The table lists the Fermi velocity and density of states near the Fermi level of 7 crystals of two elements, all calculated with WC in FLEUR. All structures had been relaxed with PBE before the properties were calculated with a different method.

| crystal | structure | mean Fermi velocity (×10⁵ m/s) | DOS within 0.2 eV of the Fermi level (states/eV per atom) |
|---|---|---|---|
| TiPt | Pmma | 3.38 | 1.0 |
| Nb2N | CdI2 type | 6.09 | 0.4 |
| YS | rock salt | 8.69 | 0.5 |
| TiCo | WC type | 2.18 | 1.4 |
| WN | wurtzite | 3.87 | 0.7 |
| NbH2 | fluorite | 5.43 | 0.3 |
| FePd | R-3m | 3.64 | 0.9 |

The Fermi velocity and the density of states near the Fermi level largely run against each other: a higher Fermi velocity usually comes with a lower density of states near the Fermi level. Not every pair fits, however. Compared with NbH2, YS has the higher Fermi velocity, 8.69 ×10⁵ m/s against 5.43 ×10⁵ m/s, and still its density of states near the Fermi level of 0.5 states/eV per atom is higher than the 0.3 states/eV per atom of NbH2. At 1.4 states/eV per atom, the density of states near the Fermi level of TiCo is the highest in the table. At the other end stands NbH2, whose density of states near the Fermi level of 0.3 states/eV per atom is the lowest.